**Calculated net spin moment per atom and density of states near the Fermi level for films that contain iron**

Let us work through a set of 7 films that contain iron. Their net spin moment per atom and density of states near the Fermi level were calculated with SIESTA at the vdW-DF-C09 level and are listed below. A relaxation with PBE provided the crystal structures for these calculations.

| crystal | crystal structure | film | net moment per atom (μB) | DOS within 0.2 eV of the Fermi level (states/eV per atom) |
|---|---|---|---|---|
| Fe2Co2Ni(001) | C2/m | 10.9 Å | 1.9 | 1.1 |
| Fe2Co5(0001) | – | 14 Å, Fe at the surface | 1.8 | 1.1 |
| FeNi(11-20) | WC type | 6.3 Å | 1.8 | 1.1 |
| FeNi3(111) | Cu3Au type | 10.2 Å | 1.2 | 0.9 |
| MnFeNi4Si2(110) | – | 8 Å, Fe at the surface | 0.9 | 0.9 |
| FeHSe2(010) | Pnnm | 5.9 Å | 0.6 | 0.9 |
| LiFeAs(100) | P4/nmm | 7.6 Å | 0.6 | 0.7 |

In most rows, the density of states near the Fermi level is higher when the net spin moment per atom is larger. This is a tendency rather than a strict rule.